Table of volume per atom, maximum zone-centre phonon frequency without LO shift, density of states near the Fermi level and minimum optical phonon frequency for crystals of space group P3m1

Calculations with PBE in VASP 6.6.1 gave the volume per atom, maximum zone-centre phonon frequency without LO shift, density of states near the Fermi level and minimum optical phonon frequency listed here for 10 crystals of space group P3m1.

| crystal | volume per atom (Å³) | max. phonon at Γ, no LO shift (cm⁻¹) | DOS within 0.2 eV of the Fermi level (states/eV per atom) | min. optical phonon at Γ (cm⁻¹) |
|---|---|---|---|---|
| ZnSiSb2 | 28.63 | 339.5 | 0.3 | 40 |
| CoCuSbP | 16.00 | 289.0 | 0.5 | 65 |
| AlCoCu | 12.48 | 319.0 | 0.8 | 106 |
| TiAlMo | 16.22 | 312.0 | 0.8 | −56 |
| TiAlCo | 14.36 | 303.4 | 1.1 | 90 |
| In3SbAsN | 26.77 | 462.3 | 0.2 | 31 |
| NiAuSnBi | 21.76 | 181.6 | 0.5 | 71 |
| TaNbC | 14.07 | 629.6 | 0.3 | 143 |
| Ga2PN | 16.14 | 541.0 | 0.1 | 91 |
| MgSiAs2 | 24.79 | 420.7 | 0.2 | 52 |

The density of states near the Fermi level is highest for TiAlCo (1.1 states/eV per atom) and lowest for Ga2PN (0.1 states/eV per atom). A higher density of states near the Fermi level is, as a rule, accompanied by a lower maximum zone-centre phonon frequency without LO shift. AlCoCu and CoCuSbP go against this tendency. The density of states near the Fermi level of AlCoCu is higher (0.8 states/eV per atom against 0.5 states/eV per atom), yet its maximum zone-centre phonon frequency without LO shift is higher: 319.0 cm⁻¹ against 289.0 cm⁻¹. The mean density of states near the Fermi level is 0.9 states/eV per atom for the 3 crystals that contain aluminium and 0.3 states/eV per atom for the others. The phonon frequencies below follow the usual convention: a negative value marks an imaginary frequency, which means the structure is unstable in this form. These results do not establish that every listed crystal can be synthesized. Some are known only from calculations.